Calculated mean nearest-neighbour distance and surface energy for films with (110) faces

The mean nearest-neighbour distance and surface energy shown here were calculated for 7 films with (110) faces with the unnamed code at the LDA level.

| crystal | crystal structure | film | mean nearest-neighbour distance (Å) | surface energy (J/m²) |
|---|---|---|---|---|
| PbS(110) | rock salt | 14.6 Å | 2.82 | 0.591 |
| ThS(110) | rock salt | 6.0 Å | 2.76 | 1.526 |
| TiAg(110) | P4/nmm | 6.0 Å | 2.73 | 1.973 |
| LaNiSi(110) | I4_1md | 5.8 Å | 2.44 | 1.399 |
| NiCu(110) | P4/mmm | 3.4 Å | 2.36 | 2.491 |
| NiCu2(110) | fluorite | 5.6 Å | 2.27 | 1.726 |
| AlN(110) | zinc blende | 9.2 Å | 1.83 | 2.609 |

Most crystals with a higher surface energy have a smaller mean nearest-neighbour distance, with some exceptions. Compare ThS(110) and LaNiSi(110). With 1.526 J/m², the surface energy of ThS(110) is higher than the 1.399 J/m² of LaNiSi(110), yet its mean nearest-neighbour distance, 2.76 Å, is larger than 2.44 Å. AlN(110) and PbS(110) mark the two ends of the range in surface energy, with 2.609 J/m² and 0.591 J/m².